## Density, volume per atom and formation energy of crystals that contain oxygen: calculated values

Using VASP and r2SCAN, we determined the density, volume per atom and formation energy of 16 crystals that contain oxygen. The table summarizes these results.

```
crystal             density (g/cm³)  volume per atom (Å³)  formation energy (eV/atom)
YGaO3 (R-3c)                    6.2                  11.0                     -2.9839
AlCoNO (Pmc2_1)                 4.4                  10.9                     -1.4624
ZrHf2NbO8 (C2/m)                7.5                  12.4                     -3.5307
HgAs2O6 (P-31m)                 7.1                  11.6                     -1.1786
Na2TaNbO6 (Fm-3m)               5.6                  12.3                     -2.8350
Ba2SrTi3O9 (Amm2)               5.7                  12.6                     -3.4652
Mn3PtO (P-4m2)                  9.3                  13.5                     -0.9537
ScGa3O6 (R3)                    5.7                  10.2                     -2.5123
ZrTiPb2O6 (Imm2)                8.0                  13.5                     -2.6635
Ti3SnPb2O9 (P-3m1)              7.5                  12.2                     -2.5065
GeSnO4 (C2)                     3.8                  18.8                     -1.5872
LaAlAu2O4 (C2/m)                8.7                  14.9                     -2.0942
Cr3MoO12 (P4mm)                 3.3                  13.8                     -1.5301
KHf2FeO6 (Amm2)                 6.7                  13.6                     -2.8184
MgCdMo2O8 (P2)                  5.4                  11.7                     -2.2293
Zr3HfO8 (C222)                  5.6                  14.2                     -3.7905
```

The values gave no indication of a clear link between the density and the volume per atom. Density is given by the mean atomic mass divided by the volume per atom. When the mass is in u and the volume in Å³, multiplication by 1.6605 yields the density in g/cm³.

Among these crystals, the density was highest for Mn3PtO, with 9.3 g/cm³, and lowest for Cr3MoO12, with 3.3 g/cm³. A close match in density between ScGa3O6 (5.7 g/cm³) and Zr3HfO8 (5.6 g/cm³) was not reflected in the volume per atom, which was 10.2 Å³ and 14.2 Å³, respectively.